## Table: volume per atom, density and formation energy of crystals that contain silver

Calculated volume per atom, density and formation energy for 10 crystals that contain silver are tabulated here. Method: PBEsol, program: the unnamed code. Only the mean atomic mass is not computed here. It is derived from the formula.

| crystal | structure | volume per atom (Å³) | density (g/cm³) | mean atomic mass (u) | formation energy (eV/atom) |
|---|---|---|---|---|---|
| Cu3AgN | Pm-3m | 11.7 | 8.862 | 62.50 | 0.213 |
| AgAu2 | I4/mcm | 17.9 | 15.523 | 167.27 | 0.208 |
| CoAgSn | I4/mmm | 16.3 | 9.696 | 95.17 | 0.186 |
| NiCu8Ag6Pt | Pm | 13.6 | 10.729 | 88.09 | 0.076 |
| AlCuAg2 | Pmm2 | 14.9 | 8.549 | 76.57 | -0.072 |
| Ni4CuAgSn2 | Pm | 13.5 | 9.868 | 80.45 | -0.078 |
| Li3Ag3AsP | P3m1 | 16.3 | 5.740 | 56.29 | -0.325 |
| In4Ag4Se7S | R3m | 21.4 | 7.172 | 92.23 | -0.330 |
| In2CuAgS4 | I-4 | 22.2 | 4.941 | 66.16 | -0.476 |
| CrAg2O4 | Cmcm | 13.4 | 5.853 | 47.39 | -1.058 |

As a rule, though not without exceptions, a crystal with a higher formation energy also has a higher density. The comparison between Cu3AgN and NiCu8Ag6Pt breaks the pattern. The formation energy is 0.213 eV/atom for Cu3AgN and 0.076 eV/atom for NiCu8Ag6Pt, but the density of Cu3AgN, 8.862 g/cm³, is lower than the 10.729 g/cm³ found for NiCu8Ag6Pt. Of all entries, Cu3AgN has the highest formation energy at 0.213 eV/atom, while CrAg2O4 has the lowest at -1.058 eV/atom.